## Calculated transverse speed of sound, Poisson's ratio, maximum zone-centre phonon frequency without LO shift and elastic constant C44 of crystals of space group P3m1 that contain platinum

Below are 10 crystals of space group P3m1 that contain platinum. For each, transverse speed of sound, Poisson's ratio, maximum zone-centre phonon frequency without LO shift and elastic constant C44 were calculated with MACE-MPA-0, using MACE 0.3.16.

```
crystal      transverse speed of sound (km/s)  Poisson's ratio  max. phonon at Γ, no LO shift (cm⁻¹)  C44 (GPa)
Co5Pt3SiGe3                             1.651           0.4189                                315.44      44.38
Co3PdPt2                                2.487           0.3242                                246.95      66.35
Pt3Ir5Si4                               2.022           0.3534                                358.41     101.55
CoPdPt                                  2.392           0.3298                                232.66      69.92
AlCuPt                                  2.095           0.3523                                334.55      55.00
Ni6Pt2Si3Ge                             1.497           0.4223                                336.16      33.58
NiPtSi                                  2.001           0.3747                                350.30      46.42
Ni3PtRu3Ge4                             2.061           0.3963                                272.27      38.10
Ta4PtSnC4                               0.976           0.4570                                490.41       9.05
Al2CuPt2                                2.013           0.3669                                327.07      33.91
```

- Crystals with a higher transverse speed of sound mostly have a lower Poisson's ratio.
- Ni3PtRu3Ge4 and Al2CuPt2 break the trend. The transverse speed of sound is higher for Ni3PtRu3Ge4 (2.061 km/s) than for Al2CuPt2 (2.013 km/s). The Poisson's ratio is higher for Ni3PtRu3Ge4 (0.3963) than for Al2CuPt2 (0.3669).
- Ta4PtSnC4 has the highest Poisson's ratio in the table, 0.4570. The lowest Poisson's ratio belongs to Co3PdPt2, with 0.3242.